# Crystals of two elements: calculated maximum atomic spin moments

For 11 crystals of two elements, we calculated the maximum atomic spin moments with HSE06, using VASP 6.6.1. The results are collected in the table below. Relaxation of the crystal structures had been carried out earlier, with PBE. The mean atomic mass is given for reference and follows from the formula, not from the calculations.

```json
[
  {"crystal": "FeSe", "structure": "NiAs type", "max. spin moment of an atom (μB)": 3.52, "mean atomic mass (u)": 67.41},
  {"crystal": "TiAu", "structure": "CsCl type", "max. spin moment of an atom (μB)": 1.14, "mean atomic mass (u)": 122.42},
  {"crystal": "CoTe2", "structure": "Pnnm", "max. spin moment of an atom (μB)": 1.37, "mean atomic mass (u)": 104.71},
  {"crystal": "FeGe", "structure": "P2_13", "max. spin moment of an atom (μB)": 2.54, "mean atomic mass (u)": 64.24},
  {"crystal": "MnS", "structure": "I-4m2", "max. spin moment of an atom (μB)": 4.38, "mean atomic mass (u)": 43.50},
  {"crystal": "MnTe2", "structure": "Pa-3", "max. spin moment of an atom (μB)": 4.20, "mean atomic mass (u)": 103.38},
  {"crystal": "VF2", "structure": "rutile", "max. spin moment of an atom (μB)": 2.73, "mean atomic mass (u)": 29.65},
  {"crystal": "HoP", "structure": "rock salt", "max. spin moment of an atom (μB)": 3.96, "mean atomic mass (u)": 97.95},
  {"crystal": "NiO", "structure": "zinc blende", "max. spin moment of an atom (μB)": 1.66, "mean atomic mass (u)": 37.35},
  {"crystal": "MnTe", "structure": "NiAs type", "max. spin moment of an atom (μB)": 4.39, "mean atomic mass (u)": 91.27},
  {"crystal": "CoF2", "structure": "rutile", "max. spin moment of an atom (μB)": 2.80, "mean atomic mass (u)": 32.31}
]
```

- The maximum atomic spin moment ranges from 1.14 μB for TiAu to 4.39 μB for MnTe.
- The data give no clear sign that the maximum atomic spin moment depends on the mean atomic mass.
- CoTe2 and MnTe2 have nearly the same mean atomic mass, 104.71 u and 103.38 u, but clearly different maximum atomic spin moments, 1.37 μB and 4.20 μB.